**Density, minimum direct gap and volume per atom of crystals that contain zinc**

Table 1 gives calculated values of density, minimum direct gap and volume per atom for 7 crystals that contain zinc. The calculations used r2SCAN and were run in VASP.

| crystal | density (g/cm³) | minimum direct gap (eV) | volume per atom (Å³) |
|---|---|---|---|
| ZnBeS2 (R3m) | 3.4 | 3.9 | 17.0 |
| Mg2ZnCd2Te5 (R3m) | 4.9 | 1.6 | 33.3 |
| Zn3Se2S (I-4m2) | 4.9 | 2.1 | 21.6 |
| ZnBeHgS3 (P3m1) | 5.2 | 1.3 | 19.7 |
| MgZnCdHg3Te6 (P1) | 6.4 | 0.6 | 33.9 |
| Zn3Hg2Te5 (I-4m2) | 6.6 | 0.6 | 31.2 |
| MgZnCd2O4 (Pmmm) | 6.7 | 0.6 | 11.7 |

The data show a tendency for the minimum direct gap and the density to move in opposite directions. A crystal with a larger minimum direct gap mostly has a lower density. Averaged over the 3 crystals that contain sulfur, the minimum direct gap is 2.4 eV. For the rest of the table the mean is 0.8 eV.